# Calculated change in volume per atom, distance to the site's neighbours and density of states near the Fermi level of point defects in crystals that contain silicon

The table lists the change in volume per atom, distance to the site's neighbours and density of states near the Fermi level of 10 point defects in crystals that contain silicon, all calculated with HSE12 in the unnamed code.

```
crystal	crystal structure	defect	change in volume (%)	mean distance to neighbours (Å)	DOS within 0.4 eV of the Fermi level (states/eV per atom)
RuSi	CsCl type	Sb-doped, cell of 32 atoms	2.5	2.59	0.11
WSi2	I4/mmm	Sc-doped, cell of 27 atoms	1.8	2.66	0.13
Si2Ge9C	P3m1	Bi-doped, cell of 36 atoms	2.6	2.68	0.09
BaSi2	P6/mmm	K-doped, cell of 36 atoms	0.0	3.51	0.41
TiTa2Si2	P4/mbm	Ge-doped, cell of 30 atoms	0.5	2.62	0.20
AlCo2Si2	P-3m1	Sn-doped, cell of 45 atoms	1.5	2.42	0.20
Mo5Si3	I4/mcm	10% V	-1.3	2.48	0.37
Sc2AlSi2	P4/mbm	Tl-doped, cell of 30 atoms	1.5	2.74	0.26
NiSi	P2_13	Sn-doped, cell of 32 atoms	2.9	2.54	0.23
TiCoSi	P-62m	Ni-doped, cell of 27 atoms	0.3	2.61	0.26
```

At the top of the range in density of states near the Fermi level stands K-doped BaSi2 with 0.41 states/eV per atom. At the bottom stands Bi-doped Si2Ge9C with 0.09 states/eV per atom. Crystals with a higher density of states near the Fermi level tend to have a smaller change in volume per atom. Sn-doped NiSi and Sc-doped WSi2 run against this trend: Sn-doped NiSi has the higher density of states near the Fermi level (0.23 states/eV per atom against 0.13 states/eV per atom), yet its change in volume per atom is larger, 2.9 % against 1.8 %.